## Computed shortest interatomic distances in crystals that contain lead

Below are 9 crystals that contain lead. Their shortest interatomic distances come from PBE calculations run in the unnamed code. The mean atomic mass is read off the formula, so it does not depend on the calculations.

```
crystal         structure  shortest distance (Å)  mean atomic mass (u)
CsPbI3   cubic perovskite                  3.195                   144
CsPbBr3  cubic perovskite                  3.002                   116
TlPbCl3  cubic perovskite                  2.844                   104
TlPbF3   cubic perovskite                  2.427                    94
CsPbCl3  cubic perovskite                  2.868                    89
PbO2               rutile                  2.207                    80
PbZrO3                R3c                  2.052                    69
VPbO3                P4mm                  1.650                    61
PbTiO3               P4mm                  1.740                    61
```

The largest shortest interatomic distance in the set belongs to CsPbI3 at 3.195 Å, the smallest to VPbO3 at 1.650 Å. As a tendency, the crystals with the higher mean atomic masses are also those with the larger shortest interatomic distances, with some exceptions.

Compare TlPbCl3 and CsPbCl3: the mean atomic mass is 104 u for TlPbCl3 and 89 u for CsPbCl3, while the shortest interatomic distance is 2.844 Å and 2.868 Å. So here the higher mean atomic mass goes with the smaller shortest interatomic distance. Replacing one element by the next heavier one of its group raises the shortest interatomic distance each time: CsPbCl3 2.868 Å, CsPbBr3 3.002 Å, CsPbI3 3.195 Å.